# Calculated mean nearest-neighbour distance and density of crystals that contain germanium

Using the chgnet package with CHGNet 0.3.0, the mean nearest-neighbour distance and density were calculated for 14 crystals that contain germanium, and the results are gathered in the table. Only the mean atomic mass is not computed here. It is fixed by the formula of each crystal.

```
crystal,structure,mean nearest-neighbour distance (Å),mean atomic mass (u),density (g/cm³)
SiGe,Cm,2.41,50,3.79
Al2GeO4F2,Pnma,1.80,25,4.01
Si2GeSn,P-4m2,2.49,62,4.14
MgGeO3,R-3,1.92,29,4.75
Si2Ge9Sn,P3m1,2.48,69,4.76
SiGeO4,I4_1/amd,1.69,27,4.78
Si2GeN4,Imma,1.85,26,4.82
GeC,zinc blende,1.99,42,5.76
GeO2,rutile,1.90,35,5.95
Ge3SnO8,C2/m,1.92,39,6.16
WGeO5,Pmma,1.91,48,7.01
Mn2SiGe,P2_1,2.37,53,7.09
W3MoSi5Ge3,Cm,2.59,84,9.59
TaGe2,P6_222,2.68,109,11.01
```

Broadly, crystals with a larger mean nearest-neighbour distance also tend to have a higher mean atomic mass. Still, there are departures from the trend, such as MgGeO3 and WGeO5. Here MgGeO3 has the larger mean nearest-neighbour distance, at 1.92 Å against 1.91 Å, while its mean atomic mass is lower, at 29 u against 48 u. Among these crystals, TaGe2 has the largest mean nearest-neighbour distance at 2.68 Å, while SiGeO4 has the smallest at 1.69 Å.